Here are 9 crystals of three elements, each with its effective electron mass and maximum zone-centre phonon frequency without LO shift. None of these numbers is measured. They come from PBE calculations that I ran in VASP.

```
crystal   structure  electron mass (mₑ)  max. phonon at Γ, no LO shift (cm⁻¹)
ScTaO4       I4_1/a                1.69                                 780.7
NaCoO2         R-3m                1.15                                 557.2
CsReS4     I4_1/amd                0.95                                 500.8
SiCO4         F-43m                0.62                                1284.8
SiAs2O7      P6_3/m                0.55                                1035.8
ZnHg2Se3         C2                0.47                                 224.3
LiAg3Br4       C2/m                0.23                                 187.0
CdPbSe2        R-3m                0.20                                 145.1
MgZn3Te4       Pmm2                0.10                                 259.7
```

I see a general tendency for the effective electron mass to be larger when the maximum zone-centre phonon frequency without LO shift is higher. It is a tendency, not a law. SiCO4 and ScTaO4 break the pattern. With 1284.8 cm⁻¹, SiCO4 has the higher maximum zone-centre phonon frequency without LO shift (against 780.7 cm⁻¹ for ScTaO4), while its effective electron mass of 0.62 mₑ is smaller than the 1.69 mₑ of ScTaO4. On average, the maximum zone-centre phonon frequency without LO shift is 914.6 cm⁻¹ for the 4 crystals that contain oxygen and 263.4 cm⁻¹ for the rest. Of all the crystals in the table, SiCO4 has the highest maximum zone-centre phonon frequency without LO shift, 1284.8 cm⁻¹. The lowest maximum zone-centre phonon frequency without LO shift, 145.1 cm⁻¹, belongs to CdPbSe2.